# Density and elastic constant C12 of crystals that contain zinc

Unnamed-code calculations with r2SCAN gave the density and elastic constant C12 of the 7 crystals that contain zinc in the table.

```
crystal    structure  density (g/cm³)  C12 (GPa)
ZnO         wurtzite            5.722        129
Zn3Te2Se        P3m1            5.518         36
Zn4SeS3         P3m1            4.453         56
ZnCdSn2O4     P4/mmm            7.110         99
ZnSiP2         I-42d            3.410         62
ZnTe       rock salt            6.817         42
HgZnTe2          R3m            6.780         31
```

The highest density belongs to ZnCdSn2O4, at 7.110 g/cm³, and the lowest density to ZnSiP2, at 3.410 g/cm³. The table shows no clear relation between density and elastic constant C12. Crystals that contain tellurium (3 in the table) average 6.372 g/cm³ in density, while the others average 5.174 g/cm³.